Below are 13 crystals of two elements with their net spin moment per atom and Fermi velocity. Every value comes from a PBEsol calculation in the unnamed code.

\begin{tabular}{lrrr}
\hline
crystal & structure & net moment per atom (μB) & mean Fermi velocity (×10⁵ m/s) \\
\hline
Fe2Co & Fmmm & 2.226 & 3.6 \\
AuIr & WC type & 0.166 & 3.2 \\
Fe3Co & P4/mmm & 2.280 & 3.0 \\
VRh & CsCl type & 0.799 & 2.9 \\
CoW & CsCl type & 0.828 & 2.8 \\
TiAu & CsCl type & 0.355 & 2.7 \\
GaFe3 & Cu3Au type & 1.710 & 2.6 \\
CrNi3 & I4/mmm & 0.282 & 2.5 \\
FeNi & CsCl type & 1.705 & 2.4 \\
AlFe3 & Fm-3m & 1.440 & 2.4 \\
CrNi3 & Fm-3m & 0.417 & 2.0 \\
FeCu3 & Cu3Au type & 0.652 & 1.3 \\
ErMg & CsCl type & 1.166 & 0.9 \\
\hline
\end{tabular}

Fe3Co has the largest net spin moment per atom in the table, 2.280 μB, and AuIr has the smallest, at 0.166 μB. In this table, the Fermi velocity and the net spin moment per atom show no clear relation. A mean net spin moment per atom of 1.669 μB holds for the 6 crystals that contain iron, against 0.573 μB for the rest.